This brief covers 8 crystals of space group P3m1. Their minimum direct gaps were calculated with PBEsol+D3, run in GPAW. Structures come from an earlier relaxation with PBEsol. Mean atomic masses are given for reference and follow from the formulae.

```
crystal   mean atomic mass (u)  minimum direct gap (eV)
Zn3Te2Se                    88                     0.55
Ga2AsP                      61                     0.78
MgCdSe2                     74                     1.17
CdZnS2                      60                     1.27
Mg4TeSe3                    58                     1.48
MgCdS2                      50                     1.72
Mg3Te2Se                    68                     1.77
MgZn2S3                     42                     2.24
```

Values of minimum direct gap range from 0.55 eV for Zn3Te2Se to 2.24 eV for MgZn2S3. The mean atomic mass and the minimum direct gap broadly run in opposite directions: crystals with a higher mean atomic mass generally have a smaller minimum direct gap. Compare Mg3Te2Se with CdZnS2: the mean atomic mass is 68 u against 60 u, so higher for Mg3Te2Se, while the minimum direct gap of Mg3Te2Se is larger, 1.77 eV against 1.27 eV. Averaged over the 5 crystals that contain magnesium, the minimum direct gap is 1.68 eV. The remaining crystals average 0.87 eV.